**Computed values: density and volume per atom of crystals of space group R3**

In this example, UPET and PET-OMat-S+D3(BJ) were used to calculate the density and volume per atom for 14 crystals of space group R3, and the results are collected in the table below. Unlike the other columns, the mean atomic mass comes from the formula alone, not from the calculations.

| crystal | mean atomic mass (u) | density (g/cm³) | volume per atom (Å³) |
|---|---|---|---|
| BaHfFe2O6 | 52.35 | 6.898 | 12.603 |
| ScGa2InO6 | 39.52 | 5.903 | 11.118 |
| Sr2CaGa3Sn3H3 | 65.30 | 5.212 | 20.804 |
| SnP2S6 | 41.45 | 3.081 | 22.341 |
| Sr2CaGa3Ge3H3 | 53.78 | 4.919 | 18.155 |
| Li2NbAsO6 | 27.77 | 4.471 | 10.314 |
| AlIn3S6 | 56.38 | 4.514 | 20.739 |
| AlGa7As6P2 | 64.16 | 5.243 | 20.321 |
| VAl3O6 | 22.79 | 4.169 | 9.076 |
| Zr3SeS5 | 56.99 | 4.242 | 22.308 |
| Sc2AlBiO6 | 42.19 | 5.853 | 11.968 |
| YScCl6 | 43.32 | 2.590 | 27.780 |
| AlGa4InSb6 | 95.94 | 5.334 | 29.869 |
| Mg2HfGeO6 | 39.57 | 6.187 | 10.621 |

Next, compare volume per atom and mean atomic mass. In this table, a larger volume per atom usually goes along with a higher mean atomic mass. Exceptions do occur, such as YScCl6 compared with AlGa7As6P2. With 27.780 Å³ against 20.321 Å³, YScCl6 has the larger volume per atom, but its mean atomic mass (43.32 u) is lower than that of AlGa7As6P2 (64.16 u). Among these crystals, AlGa4InSb6 has the largest volume per atom (29.869 Å³). The smallest value, 9.076 Å³, is found for VAl3O6.